The table below lists the volume per atom, density and formation energy of 6 crystals that contain zinc, calculated with PBEsol in VASP 6.6.1. The mean atomic mass follows from the chemical formula, so it does not depend on the calculations.

| crystal | structure | volume per atom (Å³) | mean atomic mass (u) | density (g/cm³) | formation energy (eV/atom) |
|---|---|---|---|---|---|
| ZnCdW2O6 | R3 | 11.69 | 64.1 | 9.11 | -1.5432 |
| MgZnHgTe3 | Imm2 | 31.89 | 112.2 | 5.84 | -0.4364 |
| Zn2CuO3 | C2 | 11.64 | 40.4 | 5.76 | -1.0977 |
| ZnCu2SnSeS3 | C2 | 20.21 | 60.8 | 5.00 | -0.4545 |
| Mg2Zn2CdTe5 | Pm | 31.32 | 93.0 | 4.93 | -0.5445 |
| ZnSbS | Pnma | 25.01 | 73.1 | 4.85 | -0.2472 |

Crystals with a higher mean atomic mass tend to have a larger volume per atom as well. One counterexample is ZnCdW2O6, whose mean atomic mass of 64.1 u is higher than that of ZnCu2SnSeS3 (60.8 u). Its volume per atom of 11.69 Å³ is nevertheless smaller than the 20.21 Å³ found for ZnCu2SnSeS3. The volume per atom ranges from 11.64 Å³ for Zn2CuO3 to 31.89 Å³ for MgZnHgTe3.